The following table gives birefringence and elastic constant C12 for 9 crystals that contain lithium. Each value is a calculated one. The method is PBEsol, and the program is VASP.

| crystal | birefringence, extraordinary less ordinary index | C12 (GPa) |
|---|---|---|
| LiCdF3 (cubic perovskite) | 0.0000 | 32 |
| LiScO2 (P4_12_12) | −0.0676 | 68 |
| LiSnBO4 (I-4) | 0.0277 | 48 |
| LiNbCl6 (R-3) | 0.0452 | 5 |
| LiNO3 (R-3c) | −0.2828 | 30 |
| BaLi2Ta2O7 (I4/mmm) | −0.1257 | 109 |
| LiAl3As2Se2 (P-4m2) | −0.1822 | 20 |
| Li7AgO4 (R-3m) | 0.0488 | 50 |
| CsLiSe (P4/nmm) | −0.0760 | 10 |

- There is no clear trend between the elastic constant C12 and the birefringence among these crystals.
- The elastic constant C12 ranges from 5 GPa for LiNbCl6 to 109 GPa for BaLi2Ta2O7.
- Crystals that contain oxygen number 5. On average their elastic constant C12 is 61 GPa, against 17 GPa for the others.

These calculations do not show whether all of these crystals can be made. Some exist only on paper.